**Results for point defects in crystals that contain magnesium (distance to the site's neighbours, maximum gap near the Fermi level and change in volume per atom)**

The table lists 7 point defects in crystals that contain magnesium with their distance to the site's neighbours, maximum gap near the Fermi level and change in volume per atom. Every value comes from my PBEsol calculations in the unnamed plane-wave code.

| crystal | crystal structure | defect | mean distance to neighbours (Å) | max. gap near the Fermi level (eV) | change in volume (%) |
|---|---|---|---|---|---|
| MgCd3Te4 | R3m | 6.25% As | 2.59 | 0.8 | −1.510 |
| MgZnO2 | Pmc2_1 | 25% Ga | 1.91 | 1.7 | 1.906 |
| MgTe | R3m | S-doped, cell of 24 atoms | 2.51 | 2.2 | −3.250 |
| Mg2PN3 | Cmc2_1 | As-doped, cell of 36 atoms | 2.17 | 2.5 | 6.161 |
| MgH2SeO5 | C2/c | In-doped, cell of 36 atoms | 2.22 | 2.9 | 4.119 |
| MgZn2Te3 | Cm | 25% Al | 2.66 | 1.3 | −0.381 |
| MgTiNi2Sb2 | I-42d | 6.25% Te | 2.82 | 0.3 | 0.102 |

- The maximum gap near the Fermi level ranges from 0.3 eV for MgTiNi2Sb2 with 6.25% Te up to 2.9 eV for In-doped MgH2SeO5.
- As far as I can see, maximum gap near the Fermi level tends to drop as distance to the site's neighbours rises in this set.
- I'd point out In-doped MgH2SeO5 and MgZnO2 with 25% Ga as a counterexample. In-doped MgH2SeO5 has a distance to the site's neighbours of 2.22 Å and MgZnO2 with 25% Ga one of 1.91 Å, while their maximum gaps near the Fermi level are 2.9 eV and 1.7 eV, so the maximum gap near the Fermi level of In-doped MgH2SeO5 is larger.